Computed outward shift of the neighbours and maximum shift of a host atom in point defects in crystals that contain titanium

The table below lists the outward shift of the neighbours and maximum shift of a host atom of 11 point defects in crystals that contain titanium, which I calculated with MACE-MPA-0 in MACE.

```
crystal     crystal structure                                      defect  mean outward shift of neighbours (Å)  max. shift of a host atom (Å)
TiSiC2                    R3m         Si-on-Ti antisite, cell of 28 atoms                                 -0.10                           0.12
TiSi                     Cmmm         Si-on-Ti antisite, cell of 32 atoms                                 -0.04                           0.19
TiNbCo4                 F-43m         Ti-on-Nb antisite, cell of 24 atoms                                 -0.01                           0.03
Ti3NbO8                  Pmm2   O vacancy (site 6 of 6), cell of 23 atoms                                  0.01                           0.18
TiNbAl5Cu              P4/mmm         Nb-on-Ti antisite, cell of 32 atoms                                  0.01                           0.04
Ba3ZrTi2O9              P-3m1  Ba vacancy (site 2 of 2), cell of 29 atoms                                  0.03                           0.17
Ti4MoN5                  C2/m  Ti vacancy (site 1 of 2), cell of 29 atoms                                  0.06                           0.14
Sr2TiMnO6               Fm-3m                Ti vacancy, cell of 39 atoms                                  0.09                           0.18
Ti3GeO8                    Cm   O vacancy (site 4 of 8), cell of 35 atoms                                  0.10                           0.41
BaSrTi2O6                I4mm                Ti vacancy, cell of 29 atoms                                  0.11                           0.27
Ti2VWO8                  Cmm2  Ti vacancy (site 1 of 2), cell of 23 atoms                                  0.21                           0.31
```

If we sort the table by maximum shift of a host atom, the Ti-on-Nb antisite in TiNbCo4 comes at one end with 0.03 Å and the O vacancy in Ti3GeO8 at the other with 0.41 Å. If I compare two crystals from the table, the one with the larger outward shift of the neighbours more often than not has the larger maximum shift of a host atom. I would point to the Ti vacancy in Ti4MoN5 and the Si-on-Ti antisite in TiSi as a case that goes against this. Although the Ti vacancy in Ti4MoN5 has the larger outward shift of the neighbours (0.06 Å, compared with -0.04 Å), its maximum shift of a host atom (0.14 Å) is smaller than that of the Si-on-Ti antisite in TiSi (0.19 Å). The mean maximum shift of a host atom is 0.25 Å for the 6 crystals that contain oxygen and 0.10 Å for all others.